**Band gap and effective electron mass of crystals of three elements**

The table gives the band gap and effective electron mass calculated for 8 crystals of three elements. The calculations were performed with CP2K at the PBE+D3(BJ) level. The crystal structures had been relaxed beforehand with PBE. The values of the mean atomic mass follow from the formula of each crystal and are not computed quantities. Band gaps calculated with PBE+D3(BJ) are usually smaller than measured ones.

| crystal | band gap (eV) | mean atomic mass (u) | electron mass (mₑ) |
|---|---|---|---|
| B4SbP3 (P-43m) | 0.95 | 32.2 | 0.285 |
| Cs3GaP2 (C2/c) | 1.09 | 88.4 | 0.328 |
| CaCO3 (Pnma) | 4.71 | 20.0 | 1.396 |
| K3GaP2 (C2/c) | 1.26 | 41.5 | 0.330 |
| In2CdO4 (spinel) | 0.91 | 58.0 | 0.150 |
| La4S5O (Cm) | 2.14 | 73.2 | 0.704 |
| Rb3GaP2 (C2/c) | 1.05 | 64.7 | 0.316 |
| Sr2NF (R-3m) | 1.52 | 52.1 | 0.329 |

Crystals with a larger effective electron mass tend to have a larger band gap as well. A deviation is observed for K3GaP2 compared with Sr2NF. Its effective electron mass is larger (0.330 mₑ against 0.329 mₑ), but its band gap (1.26 eV) is smaller than that of Sr2NF (1.52 eV).